**Table of effective hole mass, estimated Vickers hardness and effective electron mass for crystals that contain aluminium**

The table lists 9 crystals that contain aluminium. For each, it gives the effective hole mass, estimated Vickers hardness and effective electron mass. The values were calculated with LDA in CP2K.

```
crystal      structure  hole mass (mₑ)  estimated Vickers hardness (GPa)  electron mass (mₑ)
AlBN2             P3m1           0.866                              24.0               0.486
AlBP2              R3m           0.344                              11.5               0.318
Al4P3N           P-43m           0.391                               8.9               0.235
Al4SbAsP2        P-42m           0.261                               6.4               0.216
InAlN2            P3m1           0.436                              12.0               0.161
GaAlSb2         Pmn2_1           0.137                               5.0               0.143
Al2Ga2Sb3As        R3m           0.106                               5.4               0.093
AlGa2As3         I-4m2           0.128                               6.8               0.056
AlGa4As5           I-4           0.107                               6.8               0.045
```

The highest estimated Vickers hardness belonged to AlBN2. It came to 24.0 GPa. The lowest belonged to GaAlSb2, at 5.0 GPa. Effective hole mass and estimated Vickers hardness tended to rise together. A larger effective hole mass usually came with a higher estimated Vickers hardness. GaAlSb2 went against this. Its effective hole mass was larger than that of AlGa4As5 (0.137 mₑ against 0.107 mₑ). Yet its estimated Vickers hardness was lower: 5.0 GPa against 6.8 GPa.